Comparing bulk modulus and elastic constant C33 across crystals that contain magnesium

We use the unnamed code with PBE to calculate the bulk modulus and elastic constant C33 of 13 crystals that contain magnesium. The table shows the results.

| crystal | structure | bulk modulus (GPa) | C33 (GPa) |
|---|---|---|---|
| Mg6Te2SeS3 | P31m | 43.84 | 68 |
| Mg3Cd3Se5S | P3m1 | 46.02 | 74 |
| Mg3ZnHg2Se6 | P3m1 | 45.11 | 77 |
| LaMgGa | P-62m | 49.61 | 88 |
| Mg6Si2B | P-62m | 62.49 | 97 |
| Mg4SiSn3P8 | P3m1 | 53.32 | 98 |
| Mg2Zn4Se5S | P3m1 | 53.21 | 102 |
| Mg6Zn2BN | P4/mmm | 56.71 | 117 |
| MgCdSn2O6 | R3 | 131.38 | 177 |
| CaMgTi2P4 | P4/mmm | 89.87 | 208 |
| MgAlInO4 | R3m | 154.88 | 252 |
| MgZn3O4 | R-3m | 161.07 | 288 |
| MgZnSi2O6 | R3 | 180.62 | 294 |

As a rule, the table shows a higher elastic constant C33 for crystals whose bulk modulus is higher. Compared with Mg2Zn4Se5S, Mg6Si2B goes against the trend. It has a higher bulk modulus, 62.49 GPa instead of 53.21 GPa, and still its elastic constant C33 of 97 GPa is lower than the 102 GPa of Mg2Zn4Se5S.

Taking the 4 crystals that contain oxygen as one group, we obtain a mean elastic constant C33 of 253 GPa. The other crystals give 103 GPa. The elastic constant C33 ranges from 68 GPa for Mg6Te2SeS3 up to 294 GPa for MgZnSi2O6.